For 11 crystals of two elements, we report the Drude plasma energy and density as obtained from calculations with PBE, run in VASP. The mean atomic mass listed here follows from the formula and is therefore independent of the calculations. Because PBE usually gives slightly larger volumes than are measured, the densities derived from it are slightly too low.

```
crystal	Drude plasma energy (eV)	density (g/cm³)	mean atomic mass (u)
NiPb2 (Pnnm)	5.13	10.734	158
IrRu (P4/nmm)	9.23	17.210	147
NbAu (CsCl type)	4.65	13.255	145
WMo (Imma)	7.60	14.537	140
TaMo (P4/nmm)	7.30	13.596	138
InTe (rock salt)	6.44	6.480	121
LaMg (CsCl type)	3.56	4.347	82
YCu (CsCl type)	5.06	5.994	76
IrO2 (rutile)	3.75	11.336	75
VNi3 (I4/mmm)	3.75	8.393	57
Al3Mo2 (I4/mmm)	4.18	5.846	55
```

The Drude plasma energy is highest for IrRu, with 9.23 eV, and lowest for LaMg, with 3.56 eV. As a rule, though not without exceptions, the crystals whose Drude plasma energy is higher are also those whose density is higher. One departure from this trend is YCu: its Drude plasma energy of 5.06 eV is higher than that of IrO2 (3.75 eV), yet its density, 5.994 g/cm³, is lower than the 11.336 g/cm³ of IrO2.